### Calculated density and volume per atom of crystals of four elements

For 11 crystals of four elements, the density and volume per atom given here were calculated with PET-OMAD-S, using UPET. The column giving the mean atomic mass follows from the formula and therefore carries no computational uncertainty.

| crystal | structure | density (g/cm³) | volume per atom (Å³) | mean atomic mass (u) |
|---|---|---|---|---|
| Y2ScAlO6 | P4/mmm | 5.1 | 11.24 | 34.57 |
| Na2LiInF6 | Fm-3m | 3.6 | 13.08 | 28.17 |
| Ba2HfTiO6 | Amm2 | 7.3 | 13.65 | 59.70 |
| Ti4IrW3Si8 | Pm | 8.6 | 14.04 | 72.49 |
| Ti2AlPt2As | Pmn2_1 | 10.6 | 15.41 | 97.97 |
| Al2InBP4 | Pmm2 | 3.3 | 18.86 | 37.94 |
| Cu4TeSeS2 | R3m | 5.7 | 19.12 | 65.61 |
| Al3In2As3P2 | Cm | 4.2 | 23.77 | 59.73 |
| CdAg2SnSe4 | I-42m | 5.8 | 27.18 | 95.34 |
| AlIn4SbAs6 | C222 | 5.2 | 28.07 | 88.13 |
| Mg2CdHgTe4 | P3m1 | 5.3 | 33.90 | 109.00 |

In general, a larger volume per atom goes together with a higher mean atomic mass in this set, although the relation is not strict. Al3In2As3P2 and Ti2AlPt2As illustrate that the relation is not strict: Al3In2As3P2 has the larger volume per atom of the two (23.77 Å³ against 15.41 Å³), yet the lower mean atomic mass (59.73 u against 97.97 u). Al2InBP4 is a further exception when compared with Ti4IrW3Si8. Its volume per atom is larger (18.86 Å³, compared with 14.04 Å³ for Ti4IrW3Si8), whereas its mean atomic mass is lower (37.94 u, compared with 72.49 u). Of the crystals listed, 3 contain titanium. Their volume per atom averages 14.37 Å³, while the remaining crystals average 21.90 Å³.